Table: refractive index, static permittivity and mean nearest-neighbour distance of crystals of space group P1

The table lists refractive index, static permittivity and mean nearest-neighbour distance for 12 crystals of space group P1. All values were calculated with r2SCAN in the unnamed plane-wave code.

```
crystal	long-wavelength refractive index	static relative permittivity	mean nearest-neighbour distance (Å)
ZnBeTeSe	2.596	9.33	2.37
In2Se2S	2.491	12.30	2.53
Li2AlInSeS3	2.121	7.30	2.35
AlAgSiTeSe3	2.596	9.01	2.40
Zn4Si3GeN8	2.185	9.20	1.81
Cd2SiGeAsP3	3.277	13.24	2.36
GeSn3Se2S6	2.320	8.68	2.36
Zn4SiGe3N8	2.268	9.51	1.85
TiSiGeSnO8	1.626	5.26	1.71
Mg4SiGeSn2N8	2.212	9.17	1.93
Si3GeN4O2	1.829	6.20	1.68
SiGe3N4O2	1.912	6.77	1.73
```

Crystals with a larger mean nearest-neighbour distance mostly have a higher refractive index as well. In2Se2S and Cd2SiGeAsP3 are one exception. The mean nearest-neighbour distance of In2Se2S is larger (2.53 Å against 2.36 Å). But its refractive index is lower (2.491 against 3.277). The mean nearest-neighbour distance of ZnBeTeSe is 2.37 Å. For Cd2SiGeAsP3, it is 2.36 Å, nearly the same. But the refractive index values are 2.596 and 3.277. The mean nearest-neighbour distance ranges from 1.68 Å for Si3GeN4O2 to 2.53 Å for In2Se2S.